Table of maximum atomic spin moment, formation energy and density for crystals that contain tin

For 6 crystals that contain tin, the maximum atomic spin moment, formation energy and density were calculated with PBEsol, using VASP, and are given in the following table. Mean atomic masses are included for reference. They are fixed by the formula and are not calculated quantities.

| crystal | max. spin moment of an atom (μB) | mean atomic mass (u) | formation energy (eV/atom) | density (g/cm³) |
|---|---|---|---|---|
| Cr4Sn2CN (P-3m1) | 0.8 | 58.9 | −0.1437 | 7.892 |
| EuSn3 (Cu3Au type) | 6.5 | 127.0 | −0.6110 | 8.248 |
| AlInCu2Sn2O8 (C2/m) | 0.2 | 45.3 | −1.4863 | 6.315 |
| ZrCo2SnH6 (Amm2) | 0.3 | 33.4 | −0.1437 | 6.564 |
| Mn3Sn (I4/mmm) | 3.1 | 70.9 | 0.0587 | 8.635 |
| BaMn2Sn2 (I4/mmm) | 3.5 | 96.9 | −0.1548 | 6.597 |

A higher density goes, as a rule, with a larger maximum atomic spin moment. A counterexample is provided by Cr4Sn2CN and BaMn2Sn2. The density is 7.892 g/cm³ for Cr4Sn2CN and 6.597 g/cm³ for BaMn2Sn2, so that of Cr4Sn2CN is higher. The maximum atomic spin moment is 0.8 μB for Cr4Sn2CN and 3.5 μB for BaMn2Sn2, so that of Cr4Sn2CN is smaller. For ZrCo2SnH6 and BaMn2Sn2, nearly equal values of density (6.564 g/cm³, 6.597 g/cm³) are accompanied by clearly different values of maximum atomic spin moment (0.3 μB, 3.5 μB). It should be kept in mind that these calculations say nothing about whether all of the crystals can be made. Several of them exist only on paper.